The table below lists the mean nearest-neighbour distance and Debye temperature of 10 crystals that contain carbon, as calculated with PBE in VASP 6.6.1.

| crystal | structure | mean nearest-neighbour distance (Å) | elastic Debye temperature (K) |
|---|---|---|---|
| ZrHfCN | P3m1 | 2.30 | 545 |
| Nb2CN | P4/mmm | 2.22 | 701 |
| Ge3C | P-4m2 | 2.19 | 424 |
| HfTi2CN2 | I4/mmm | 2.13 | 710 |
| Si3SnC4 | P-43m | 1.95 | 831 |
| TiSiC2 | P-4m2 | 1.95 | 617 |
| SiGe3C4 | P-43m | 1.94 | 790 |
| SnC3 | P-4m2 | 1.81 | 682 |
| SnC7 | P-43m | 1.72 | 1005 |
| Sr2CaMgC4O12 | Pm | 1.52 | 414 |

No clear relation between mean nearest-neighbour distance and Debye temperature is apparent in this table. The smallest mean nearest-neighbour distance was calculated for Sr2CaMgC4O12, 1.52 Å, whereas ZrHfCN reaches the largest mean nearest-neighbour distance in the set, 2.30 Å.